### Ionisation energy and minimum direct gap of films with (100) faces

The table lists the ionisation energy and minimum direct gap of 9 films with (100) faces, calculated with HSE06@PBE in GPAW. The crystal structures were relaxed beforehand with PBEsol, a different method from the one used for these values.

| crystal | crystal structure | film | ionisation energy (eV) | minimum direct gap (eV) |
|---|---|---|---|---|
| HfO2(100) | P4_2/nmc | 7.1 Å | 6.98 | 5.6 |
| SiO2(100) | rutile | 12.6 Å | 9.96 | 6.7 |
| Al3SbAs2(100) | Imm2 | 6.2 Å | 5.56 | 1.0 |
| Al2In3As5(100) | Imm2 | 4.2 Å | 5.71 | 2.2 |
| Mg2HgTe2Se(100) | Imm2 | 6.7 Å | 5.84 | 2.3 |
| Mg5ZnO6(100) | – | 13 Å, Mg at the surface | 6.47 | 5.1 |
| AlGa2InO6(100) | – | 13 Å, Al at the surface | 7.88 | 3.7 |
| NaLiAsPN4(100) | I-4 | 12.4 Å | 5.32 | 2.3 |
| Pb2SeS(100) | P4/nmm | 8.6 Å | 4.88 | 1.7 |

Of all the crystals listed, SiO2(100) has the largest minimum direct gap (6.7 eV) and Al3SbAs2(100) the smallest (1.0 eV). In most cases, a crystal with a higher ionisation energy also has a larger minimum direct gap. The tendency does not hold for Al2In3As5(100) and NaLiAsPN4(100): Al2In3As5(100) has the higher ionisation energy, 5.71 eV against 5.32 eV, but a smaller minimum direct gap, 2.2 eV against 2.3 eV. Averaged over the 4 crystals that contain oxygen, the minimum direct gap is 5.3 eV, compared with 1.9 eV for the rest.